For 9 crystals of space group C2 that contain nitrogen, we calculated the band gap and volume per atom with r2SCAN, using VASP. The results are collected in the table below.

```
crystal      band gap (eV)  volume per atom (Å³)
Si3Ge2SnN8            2.83                10.987
Mg3Zn3Al4N8           2.42                11.153
Mg3Zn3Ga4N8           1.50                11.741
Mg3Zn3In4N8           0.31                13.654
CuAsN2                0.00                11.577
Hf3Ti3Mo2N4           0.00                13.650
Al2B4P3N3             0.00                10.458
HfNbN2                0.00                11.177
ZrHfN2                0.00                11.782
```

The band gap does not follow the volume per atom in any clear way in this set. Mg3Zn3Ga4N8 and ZrHfN2 have nearly the same volume per atom (11.741 Å³ and 11.782 Å³), but clearly different band gap: 1.50 eV against 0.00 eV.